We calculated work function and density of states near the Fermi level for 20 films with (100) faces. All values come from PBEsol calculations carried out in VASP 6.6.1.

\begin{tabular}{lrrrr}
\hline
crystal & crystal structure & film & work function (eV) & DOS within 0.2 eV of the Fermi level (states/eV per atom) \\
\hline
NbMo(100) & Cmmm & 6.4 Å & 3.8 & 1.883 \\
NiCu(100) & C2/m & 16.2 Å & 5.2 & 1.098 \\
Ti2Ta5W5Mo3(100) & – & 8 Å, Ti at the surface & 3.8 & 1.010 \\
WMo5(100) & C2/m & 7.7 Å & 4.3 & 0.980 \\
Nb2V2CN3(100) & Imm2 & 4.3 Å & 4.0 & 0.951 \\
Fe2B(100) & I4/mcm & 7.5 Å & 3.8 & 0.876 \\
Hf2Si(100) & – & 10 Å, Hf at the surface & 3.1 & 0.708 \\
Ca5Zn4Co6Si10(100) & – & 10 Å, Zn at the surface & 4.2 & 0.599 \\
CoPtSi2(100) & Pmn2\_1 & 6.8 Å & 4.9 & 0.571 \\
AlNi3Ge2(100) & – & 8 Å, Al at the surface & 4.3 & 0.564 \\
Ni4BiAs3(100) & Imm2 & 7.3 Å & 4.8 & 0.556 \\
AlPt3Si2(100) & – & 8 Å, Al at the surface & 4.4 & 0.482 \\
Li2Al10Cd3(100) & – & 7 Å, Li at the surface & 3.8 & 0.446 \\
Al2Cd(100) & – & 7 Å, Cd at the surface & 4.1 & 0.412 \\
NiSi(100) & Pmmn & 10.4 Å & 4.8 & 0.359 \\
Ti2BC(100) & P2\_1/m & 13.1 Å & 3.2 & 0.291 \\
HfWO4(100) & Pmmm & 7.6 Å & 3.5 & 0.281 \\
BiAs(100) & C2/m & 7.2 Å & 4.4 & 0.233 \\
In5Bi2P3(100) & I-4m2 & 6.6 Å & 4.5 & 0.171 \\
SiSn(100) & Pmma & 8.5 Å, H-capped & 4.1 & 0.044 \\
\hline
\end{tabular}

In this table, density of states near the Fermi level and work function show no clear relation to each other. The 3 crystals that contain molybdenum have a mean density of states near the Fermi level of 1.291 states/eV per atom, compared with 0.508 states/eV per atom for the others. In density of states near the Fermi level, the table spans from SiSn(100), at 0.044 states/eV per atom, up to NbMo(100), at 1.883 states/eV per atom.